Computed lattice thermal conductivity at 300 K, mean nearest-neighbour distance and Poisson's ratio, crystals of three elements

Here we list 15 crystals of three elements together with their lattice thermal conductivity at 300 K, mean nearest-neighbour distance and Poisson's ratio. The values are results of PBEsol calculations that we run in VASP 6.6.1.

```json
[
  {"crystal": "Zn3CdO4 (Pmm2)", "lattice thermal conductivity at 300 K (W/(m K))": 15.4, "mean nearest-neighbour distance (Å)": 1.999, "Poisson's ratio": 0.389},
  {"crystal": "Hg4SeS3 (Pmm2)", "lattice thermal conductivity at 300 K (W/(m K))": 1.0, "mean nearest-neighbour distance (Å)": 2.563, "Poisson's ratio": 0.380},
  {"crystal": "Cd2HgSe3 (P3m1)", "lattice thermal conductivity at 300 K (W/(m K))": 2.3, "mean nearest-neighbour distance (Å)": 2.643, "Poisson's ratio": 0.371},
  {"crystal": "CaHgF4 (P4/mmm)", "lattice thermal conductivity at 300 K (W/(m K))": 2.6, "mean nearest-neighbour distance (Å)": 2.364, "Poisson's ratio": 0.368},
  {"crystal": "LaPtSb (half-Heusler)", "lattice thermal conductivity at 300 K (W/(m K))": 1.3, "mean nearest-neighbour distance (Å)": 2.928, "Poisson's ratio": 0.347},
  {"crystal": "Mg2SnO4 (spinel)", "lattice thermal conductivity at 300 K (W/(m K))": 25.4, "mean nearest-neighbour distance (Å)": 2.006, "Poisson's ratio": 0.308},
  {"crystal": "Zn3TeS2 (P3m1)", "lattice thermal conductivity at 300 K (W/(m K))": 10.2, "mean nearest-neighbour distance (Å)": 2.365, "Poisson's ratio": 0.304},
  {"crystal": "GaInAs2 (P-4m2)", "lattice thermal conductivity at 300 K (W/(m K))": 17.7, "mean nearest-neighbour distance (Å)": 2.514, "Poisson's ratio": 0.278},
  {"crystal": "CuSi2P3 (Imm2)", "lattice thermal conductivity at 300 K (W/(m K))": 26.4, "mean nearest-neighbour distance (Å)": 2.230, "Poisson's ratio": 0.273},
  {"crystal": "Al3As2P (P3m1)", "lattice thermal conductivity at 300 K (W/(m K))": 47.8, "mean nearest-neighbour distance (Å)": 2.413, "Poisson's ratio": 0.272},
  {"crystal": "KInSe2 (I4/mcm)", "lattice thermal conductivity at 300 K (W/(m K))": 1.8, "mean nearest-neighbour distance (Å)": 2.823, "Poisson's ratio": 0.254},
  {"crystal": "Ca2AsBr (R-3m)", "lattice thermal conductivity at 300 K (W/(m K))": 1.6, "mean nearest-neighbour distance (Å)": 2.945, "Poisson's ratio": 0.248},
  {"crystal": "SiGeO4 (Cmmm)", "lattice thermal conductivity at 300 K (W/(m K))": 49.3, "mean nearest-neighbour distance (Å)": 1.809, "Poisson's ratio": 0.237},
  {"crystal": "AlGa2N3 (P-3m1)", "lattice thermal conductivity at 300 K (W/(m K))": 11.7, "mean nearest-neighbour distance (Å)": 2.072, "Poisson's ratio": 0.217},
  {"crystal": "LiIO3 (P6_3)", "lattice thermal conductivity at 300 K (W/(m K))": 2.5, "mean nearest-neighbour distance (Å)": 1.881, "Poisson's ratio": 0.214}
]
```

- Most crystals that have a higher lattice thermal conductivity at 300 K show a smaller mean nearest-neighbour distance.
- The tendency does not hold for Al3As2P and LiIO3. With 47.8 W/(m K) against 2.5 W/(m K), Al3As2P has the higher lattice thermal conductivity at 300 K, yet its mean nearest-neighbour distance (2.413 Å) is larger than that of LiIO3 (1.881 Å).
- On average, the lattice thermal conductivity at 300 K comes to 1.7 W/(m K) for the 3 crystals that contain selenium and to 17.7 W/(m K) for the rest.